This table covers 7 crystals that contain copper. For each, the Fermi velocity and net spin moment per atom were computed with revPBE. FLEUR MaX-R8.1 was used. Before these calculations, the structures had been relaxed with PBE.

```
crystal           mean Fermi velocity (×10⁵ m/s)  net moment per atom (μB)
GaCuO2 (P3m1)                              1.309                      0.01
TaCo2Cu (P4/mmm)                           1.884                      0.05
CoNiCu2 (Cmmm)                             2.406                      0.53
TiCu (P4/mmm)                              2.984                      0.44
TiCu (CsCl type)                           2.994                      0.44
CoCu2 (I4/mmm)                             3.620                      0.55
CoCu (P-3m1)                               4.934                      0.81
```

Of all entries, the net spin moment per atom of CoCu is largest (0.81 μB). That of GaCuO2 is smallest (0.01 μB). In most cases, a higher Fermi velocity goes with a larger net spin moment per atom. Exceptions may occur. TiCu (CsCl type) is an exception. Its Fermi velocity is higher than that of CoNiCu2 (2.994 ×10⁵ m/s against 2.406 ×10⁵ m/s). Yet its net spin moment per atom, 0.44 μB, is smaller than that of CoNiCu2, 0.53 μB.